My calculations with PBEsol in CP2K 2026.2 gave the transverse speed of sound, elastic constant C44 and band gap of the 6 crystals that contain sulfur shown in the table.

```
crystal	transverse speed of sound (km/s)	C44 (GPa)	band gap (eV)
HfSO (P2_13)	2.8	66.31	2.8
CdCuAgSiS4 (I-4)	2.3	31.32	0.7
CdS (zinc blende)	1.9	25.75	0.9
Hg4TeSe2S (P3m1)	1.3	11.00	0.0
LaS (rock salt)	2.6	19.68	0.0
GeSnS2 (P4/mmm)	2.8	22.77	0.0
```

In general I found that a larger band gap goes together with a higher elastic constant C44, but not in every case. For CdS and CdCuAgSiS4, the relation is reversed. The band gap of CdS is larger (0.9 eV against 0.7 eV), but its elastic constant C44 is lower (25.75 GPa against 31.32 GPa).